### Films with (001) faces: calculated ionisation energy and band gap

The table that follows reports the ionisation energy and band gap of 15 films with (001) faces, each calculated with LAK in VASP. Before these calculations, the structures had been relaxed with PBE.

| crystal | crystal structure | film | ionisation energy (eV) | band gap (eV) |
|---|---|---|---|---|
| ScN(001) | rock salt | 20.3 Å | 3.869 | 0.475 |
| Sc3Al2N5(001) | – | 11 Å, Al at the surface | 5.531 | 0.860 |
| CdSnO3(001) | Pnma | 11.1 Å | 6.936 | 1.151 |
| ZnSn2O5(001) | Cmcm | 15.6 Å | 6.801 | 1.183 |
| NiWO4(001) | P2/c | 5.0 Å | 7.289 | 1.844 |
| GeO2(001) | P4_12_12 | 7.3 Å | 8.490 | 2.631 |
| SrO(001) | rock salt | 7.8 Å | 3.862 | 2.640 |
| LuNbO4(001) | P2_1 | 16.0 Å | 4.114 | 2.885 |
| TiO2(001) | C2/m | 12.7 Å | 7.311 | 3.028 |
| Ca3Pb2Br10(001) | – | 11 Å, Pb at the surface | 6.473 | 3.441 |
| ZnWO4(001) | P2/c | 10.0 Å | 8.146 | 3.647 |
| LuScO3(001) | C2/m | 5.9 Å | 6.385 | 4.038 |
| KI(001) | rock salt | 18.0 Å | 6.013 | 4.393 |
| KBr(001) | rock salt | 6.7 Å | 6.346 | 4.962 |
| KClO4(001) | – | 7 Å, O at the surface | 7.926 | 6.179 |

Sorting the crystals by band gap brings no visible order to their ionisation energy. The ionisation energy ranges from 3.862 eV for SrO(001) up to 8.490 eV for GeO2(001).